# Defect formation energy and maximum shift of a host atom of point defects in crystals that contain germanium

Listed below are 8 point defects in crystals that contain germanium with their defect formation energy and maximum shift of a host atom, all calculated with r2SCAN using the unnamed plane-wave code.

| crystal | crystal structure | defect | defect formation energy (eV) | max. shift of a host atom (Å) |
|---|---|---|---|---|
| Si3Ge4Sn | I-42m | Ge interstitial, cell of 33 atoms | 4.14 | 0.2 |
| RhGe | P2_13 | Ge vacancy, cell of 31 atoms | 0.82 | 0.2 |
| SiGe2Pb | Cm | H interstitial, cell of 33 atoms | 1.19 | 0.5 |
| Si2Ge3Sn | P3m1 | H interstitial, cell of 49 atoms | 1.19 | 0.6 |
| SiGe | zinc blende | F interstitial, cell of 33 atoms | -1.23 | 0.8 |
| In2Ge2O7 | Fd-3m | O interstitial, cell of 45 atoms | 2.19 | 0.9 |
| Si4Ge3C | Cm | Cu interstitial, cell of 33 atoms | 0.54 | 1.4 |
| Si4Ge3SnC2 | Cm | Ge interstitial, cell of 31 atoms | 2.40 | 1.4 |

Sorting by the maximum shift of a host atom gives no clear order in the defect formation energy. The highest defect formation energy in the table belongs to the Ge interstitial in Si3Ge4Sn, at 4.14 eV, and the lowest to the F interstitial in SiGe, at -1.23 eV. For the 3 crystals that contain tin, the mean defect formation energy is 2.58 eV, against 0.70 eV for the rest.

Only neutral defects are included. Atoms added or removed are exchanged with the pure elements.